The surface energy and mean nearest-neighbour distance of films that contain nickel

Below are 10 films that contain nickel with their surface energy and mean nearest-neighbour distance, each calculated with PET-OMat-S using UPET 0.3.1.

```
crystal          crystal structure    film  surface energy (J/m²)  mean nearest-neighbour distance (Å)
CoNiRu(010)                 P2_1/m   3.8 Å                  2.531                                 2.39
Fe3Ni2(0001)                  R-3m   4.0 Å                  2.311                                 2.34
Ni3C(10-10)                   R-3c   6.5 Å                  2.197                                 1.84
TiNi3(0001)               P6_3/mmc  10.3 Å                  2.074                                 2.49
HfTiNi2Sn2(110)             Pmn2_1   7.6 Å                  1.916                                 2.51
Ni3Pd2(001)                   Immm  13.3 Å                  1.596                                 2.49
NiSi2(110)                fluorite   5.8 Å                  1.236                                 2.33
Ni2Ag3(100)                   C2/m   7.6 Å                  1.165                                 2.62
Ni3Sn2Sb2(001)                C2/m  15.5 Å                  0.634                                 2.55
Ni3Sn2Bi2(001)                C2/m  10.5 Å                  0.478                                 2.59
```

The mean nearest-neighbour distance and the surface energy tend to move in opposite directions, so a larger mean nearest-neighbour distance usually comes with a lower surface energy. One exception is TiNi3(0001), with a mean nearest-neighbour distance of 2.49 Å and a surface energy of 2.074 J/m², compared with NiSi2(110), with a mean nearest-neighbour distance of 2.33 Å and a surface energy of 1.236 J/m². Its mean nearest-neighbour distance is larger, but its surface energy is higher. A second exception is CoNiRu(010) against Ni3C(10-10): CoNiRu(010) has the larger mean nearest-neighbour distance (2.39 Å against 1.84 Å), yet its surface energy of 2.531 J/m² is higher than the 2.197 J/m² of Ni3C(10-10). The mean surface energy is 1.009 J/m² for the 3 crystals that contain tin and 1.873 J/m² for all others. Of all the crystals listed, CoNiRu(010) has the highest surface energy (2.531 J/m²) and Ni3Sn2Bi2(001) the lowest (0.478 J/m²).